## Substitution energy, distance to the site's neighbours and density of states near the Fermi level across copper-doped crystals

For 16 copper-doped crystals, the substitution energy, distance to the site's neighbours and density of states near the Fermi level were calculated with PBEsol. The calculations were run in the unnamed plane-wave code, and the results are collected in the table below.

| crystal | crystal structure | defect | substitution energy (eV) | mean distance to neighbours (Å) | DOS within 0.4 eV of the Fermi level (states/eV per atom) |
|---|---|---|---|---|---|
| Ti | hcp | Cu-doped, cell of 36 atoms | 0.105 | 2.8260 | 1.3 |
| Mn2Fe2Co | I4mm | Cu-doped, cell of 25 atoms | 0.346 | 2.4700 | 1.1 |
| V3Co | Pm-3n | Cu-doped, cell of 32 atoms | 1.071 | 2.5969 | 1.1 |
| FeCo3Ni3Pt | P-4m2 | Cu-doped, cell of 32 atoms | 0.125 | 2.5556 | 1.1 |
| Ru | fcc | Cu-doped, cell of 27 atoms | 0.469 | 2.6883 | 1.0 |
| MnNi | P4/mmm | Cu-doped, cell of 36 atoms | 0.298 | 2.5134 | 0.9 |
| NiMoP | P-62m | Cu-doped, cell of 27 atoms | 1.107 | 2.5728 | 0.7 |
| CrB | Cmcm | Cu-doped, cell of 24 atoms | 1.965 | 2.1912 | 0.6 |
| MnPd | CsCl type | Cu-doped, cell of 32 atoms | −0.246 | 2.6103 | 0.6 |
| LiMg7 | P-6m2 | Cu-doped, +0.5% biaxial strain in the (0001) plane, cell of 24 atoms | 0.400 | 3.0549 | 0.4 |
| Sb | R-3m | Cu-doped, cell of 32 atoms | 1.112 | 2.8255 | 0.4 |
| Pt2PbO4 | P-1 | Cu-doped, cell of 28 atoms | 0.170 | 1.9221 | 0.3 |
| Co3NiSi3Ge | R3 | Cu-doped, cell of 32 atoms | −0.063 | 2.5482 | 0.3 |
| LiHg3 | P6_3/mmc | Cu-doped, +1.2% biaxial strain in the (0001) plane, cell of 24 atoms | 1.664 | 3.0337 | 0.3 |
| NaAg2 | P6/mmm | Cu-doped, cell of 27 atoms | 0.536 | 2.9260 | 0.3 |
| NbN | WC type | Cu-doped, cell of 36 atoms | 3.912 | 2.3104 | 0.2 |

There is no discernible relation between the distance to the site's neighbours and the density of states near the Fermi level in these data. With distances to the site's neighbours of 2.5556 Å and 2.5482 Å, Cu-doped FeCo3Ni3Pt and Cu-doped Co3NiSi3Ge are close in distance to the site's neighbours. In density of states near the Fermi level they are far apart, at 1.1 states/eV per atom and 0.3 states/eV per atom.